We start from 8 yttrium-doped crystals that contain oxygen. For each of them the table gives the substitution energy, change in volume per atom and distance to the site's neighbours, calculated at the MACE-MPA-0+D3(BJ) level with MACE 0.3.16.

| crystal | crystal structure | defect | substitution energy (eV) | change in volume (%) | mean distance to neighbours (Å) |
|---|---|---|---|---|---|
| GdB3O6 | C2/c | Y-doped, cell of 40 atoms | -0.10 | -0.4 | 2.5113 |
| Sr3Ti2O7 | I4/mmm | Y-doped, cell of 24 atoms | -0.51 | -0.7 | 2.7268 |
| ZnO | zinc blende | Y-doped, cell of 32 atoms | -3.54 | 2.9 | 2.1473 |
| SrH4O3 | Pmc2_1 | Y-doped, cell of 32 atoms | -0.89 | -6.2 | 2.7683 |
| HfSnO4 | Cmmm | Y-doped, −0.8% biaxial strain in the (010) plane, cell of 24 atoms | 2.69 | 2.2 | 2.2021 |
| MgZn2O3 | P3m1 | Y-doped, cell of 36 atoms | -0.34 | 3.2 | 2.1846 |
| ThSiO4 | I4_1/amd | Y-doped, cell of 48 atoms | 2.55 | -0.8 | 2.3919 |
| ZrHfO4 | Pmmn | Y-doped, cell of 48 atoms | 1.21 | 1.0 | 2.2197 |

Of the crystals in the table, Y-doped MgZn2O3 has the largest change in volume per atom, 3.2 %, and Y-doped SrH4O3 has the smallest, -6.2 %. In most cases, the crystal with the larger change in volume per atom has the smaller distance to the site's neighbours. The tendency does not hold for Y-doped GdB3O6 and Y-doped ThSiO4. The change in volume per atom of Y-doped GdB3O6 is larger, -0.4 % against -0.8 %, but its distance to the site's neighbours, 2.5113 Å, is larger than that of Y-doped ThSiO4, 2.3919 Å. We treat the defects as neutral, and the defect energies are given for exchange of atoms with the pure elements.